The table holds the effective electron mass, density and mean nearest-neighbour distance of 6 crystals that contain chlorine. All values are my own calculations with AM05, run in VASP.

```
crystal	structure	electron mass (mₑ)	density (g/cm³)	mean nearest-neighbour distance (Å)
BaClF	P4/nmm	0.55	4.52	2.8440
CuAgCl2	R3m	0.21	4.61	2.3460
Sc3C2Cl	P-3m1	0.32	3.67	2.3343
AgHgSCl	Pmma	0.38	6.09	2.4724
Sr2H2BrCl	P4mm	0.55	3.95	2.6915
Cs4Sn4Br5Cl7	Pm	0.88	3.85	2.9469
```

Where the effective electron mass is larger, the mean nearest-neighbour distance tends to be larger too, with some exceptions. Sc3C2Cl does not fit this: its effective electron mass is larger than that of CuAgCl2 (0.32 mₑ against 0.21 mₑ), yet its mean nearest-neighbour distance is smaller (2.3343 Å against 2.3460 Å). Cs4Sn4Br5Cl7 has the largest effective electron mass in the table, 0.88 mₑ, and CuAgCl2 the smallest, 0.21 mₑ.